# Computed values for crystals of space group P2/m that contain oxygen: volume per atom, Debye temperature and bulk modulus

The volume per atom, Debye temperature and bulk modulus of 15 crystals of space group P2/m that contain oxygen are shown below. They were computed with MACE at the MACE-MPA-0+D3(BJ) level.

```
crystal       volume per atom (Å³)  elastic Debye temperature (K)  bulk modulus (GPa)
Si3GeO8                       8.35                           1027              275.22
HfSi2GeO8                     9.34                            772              257.59
SrCaLi8B4O12                 10.32                            550               80.86
Mg4GeSnO8                    10.58                            661              144.52
Mg4TiSnO8                    10.81                            685              149.44
BaSrP4O12                    11.31                            615              140.67
Al2GaInCu4O8                 11.33                            466              152.89
Mg4ZrSnO8                    11.49                            617              142.32
HfGeSn2O8                    11.71                            533              195.20
GaInCu2O4                    12.60                            388              134.55
LiCu7O4                      12.66                            188              116.43
BaSrAs4O12                   13.27                            465              111.73
ScInCu2O4                    13.44                            364              130.27
TlCu7O4                      14.11                            177               72.34
BaSrBi4O12                   17.17                            261               64.33
```

The table shows a tendency. The higher the Debye temperature, the smaller the volume per atom, in most cases. The tendency does not hold for Mg4TiSnO8 and SrCaLi8B4O12. The Debye temperature of Mg4TiSnO8 is higher: 685 K against 550 K. But its volume per atom is larger: 10.81 Å³ against 10.32 Å³. Averaged over the 4 crystals that contain germanium, the volume per atom is 10.00 Å³. Averaged over the others, it is 12.59 Å³. Among these crystals, the volume per atom is largest for BaSrBi4O12 and smallest for Si3GeO8. The values are 17.17 Å³ and 8.35 Å³. Not every crystal listed here is known to be possible to make. Calculations of this kind cannot decide this, and some of the crystals exist only on paper.